For 9 crystals that contain oxygen, we calculated the Young's modulus, elastic constant C44, elastic constant C11 and elastic constant C12 with r2SCAN+D3(BJ), using the unnamed code, and the results are collected in the table below.

```
crystal    structure  Young's modulus (GPa)  C44 (GPa)  C11 (GPa)  C12 (GPa)
TiCd2SiO6      Fm-3m                    294        128        363        172
YInO3            R32                    170         65        276        144
YTlO3            R32                    119         41        233        136
SiO2       CdI2 type                    161          8        552        123
Y2O3            Ia-3                    174         75        225        115
ScGaAu2O4      P-3m1                    136         22        233         94
ScInCu2O4      P-3m1                    120         19        210         79
LuInCu2O4      P-3m1                    105         16        198         77
LaIO          P4/nmm                     54         14        108         26
```

Among these crystals, TiCd2SiO6 has the highest elastic constant C44 at 128 GPa, while SiO2 has the lowest at 8 GPa. Crystals with a higher elastic constant C44 tend to have a higher Young's modulus as well. The trend does not hold for YTlO3 and SiO2. Although the elastic constant C44 of YTlO3, 41 GPa, is higher than that of SiO2, 8 GPa, its Young's modulus is lower, at 119 GPa against 161 GPa.